# Crystals that contain gallium: maximum zone-centre phonon frequency without LO shift, elastic constant C12, estimated Vickers hardness and Debye temperature

This report covers 8 crystals that contain gallium. Their maximum zone-centre phonon frequency without LO shift, elastic constant C12, estimated Vickers hardness and Debye temperature were obtained from PET-OMat-S calculations carried out with UPET.

| crystal | max. phonon at Γ, no LO shift (cm⁻¹) | C12 (GPa) | estimated Vickers hardness (GPa) | elastic Debye temperature (K) |
|---|---|---|---|---|
| Al3Ga4N7 (R3m) | 778.07 | 102.24 | 17.22 | 716.07 |
| GaN (wurtzite) | 669.24 | 105.35 | 17.70 | 645.16 |
| GaIn3N4 (P-43m) | 568.75 | 101.93 | 9.93 | 427.32 |
| AlGa2P2N (I-4m2) | 500.54 | 35.38 | 8.62 | 491.21 |
| GaP (wurtzite) | 349.14 | 52.26 | 7.15 | 412.47 |
| AlGa2Sb3 (I-4m2) | 320.92 | 16.86 | 4.50 | 262.10 |
| GaSb (wurtzite) | 210.34 | 28.74 | 4.14 | 241.63 |
| GaInSb2 (P3m1) | 189.91 | 27.77 | 3.16 | 204.19 |

The elastic constant C12 and the estimated Vickers hardness broadly move together here. Where the elastic constant C12 is higher, the estimated Vickers hardness is mostly higher too. An example that breaks the trend is GaP, which has a higher elastic constant C12 than AlGa2P2N (52.26 GPa and 35.38 GPa) but an estimated Vickers hardness that is lower (7.15 GPa and 8.62 GPa). With nearly equal elastic constant C12 (102.24 GPa and 101.93 GPa), Al3Ga4N7 and GaIn3N4 still end up with quite different values of the estimated Vickers hardness, 17.22 GPa and 9.93 GPa. The elastic constant C12 spans the range from 16.86 GPa for AlGa2Sb3 to 105.35 GPa for GaN. The mean elastic constant C12 is 24.46 GPa among the 3 crystals that contain antimony and 79.43 GPa among the rest.